We use GPAW to calculate, with PBEsol+D4, the density and lattice parameter a of 14 crystals with the zinc-blende structure. The table collects the results. We obtain the mean atomic mass from the formula alone, not from the calculations.

```
crystal,density (g/cm³),mean atomic mass (u),a (Å)
GaSb,5.71,95.74,6.0607
CdSe,5.80,95.69,6.0288
CuI,6.08,95.22,5.9254
CdS,4.97,72.23,5.7803
ZnSe,5.47,72.18,5.5948
GaF,3.48,44.36,5.5301
ZnS,4.31,48.72,5.3155
MnS,4.95,43.50,4.8886
HfN,11.14,96.25,4.8594
BAs,5.33,42.87,4.7453
GaN,5.98,41.87,4.5312
BP,3.05,20.89,4.4967
CrN,5.38,33.00,4.3352
BN,3.56,12.41,3.5913
```

- Crystals with a larger lattice parameter a mostly have a higher mean atomic mass as well.
- CdS and HfN break the tendency. The lattice parameter a is larger for CdS (5.7803 Å, against 4.8594 Å), while the mean atomic mass is lower for CdS (72.23 u, against 96.25 u).
- The mean lattice parameter a comes to 4.3293 Å for the 4 crystals that contain nitrogen, against 5.4366 Å for the rest.